**Crystals of space group R3m that contain phosphorus: maximum zone-centre phonon frequency without LO shift, Debye temperature and elastic constant C13**

16 crystals of space group R3m that contain phosphorus listed. Their maximum zone-centre phonon frequency without LO shift, Debye temperature and elastic constant C13 were calculated with PET-OMAD-S, run in UPET.

\begin{tabular}{lrrr}
\hline
crystal & max. phonon at Γ, no LO shift (cm⁻¹) & elastic Debye temperature (K) & C13 (GPa) \\
\hline
B5P3N2 & 993.4 & 1088.83 & 88.15 \\
VWPC & 712.4 & 421.23 & 199.58 \\
AlBP2 & 697.2 & 647.22 & 54.85 \\
In3BAs2P2 & 690.3 & 273.66 & 43.55 \\
GaBSbP & 681.1 & 401.38 & 37.04 \\
Al8AsP7 & 463.6 & 491.53 & 44.15 \\
Al4InP5 & 461.8 & 435.03 & 43.87 \\
Al7As5P2 & 441.3 & 395.63 & 38.21 \\
AlIn4P5 & 426.9 & 312.89 & 39.93 \\
TiCdP2 & 400.5 & 224.46 & 2.30 \\
K4ZnAsP & 396.6 & 184.35 & 7.58 \\
Ga3In2P5 & 365.0 & 335.36 & 39.00 \\
Ga2In3AsP4 & 354.6 & 301.55 & 38.16 \\
Ga3In2As2P3 & 354.1 & 305.41 & 35.26 \\
Ga3In4As2P5 & 351.0 & 303.76 & 35.89 \\
GaIn3As3P & 313.4 & 254.13 & 34.48 \\
\hline
\end{tabular}

Debye temperature and elastic constant C13 tend to rise together here. There are exceptions. GaBSbP is an exception with respect to In3BAs2P2. Its Debye temperature is higher (401.38 K against 273.66 K), but its elastic constant C13 is lower (37.04 GPa against 43.55 GPa). 4 crystals contain boron. Their mean Debye temperature is 602.77 K. The others average 330.44 K. Debye temperature runs from 184.35 K for K4ZnAsP up to 1088.83 K for B5P3N2.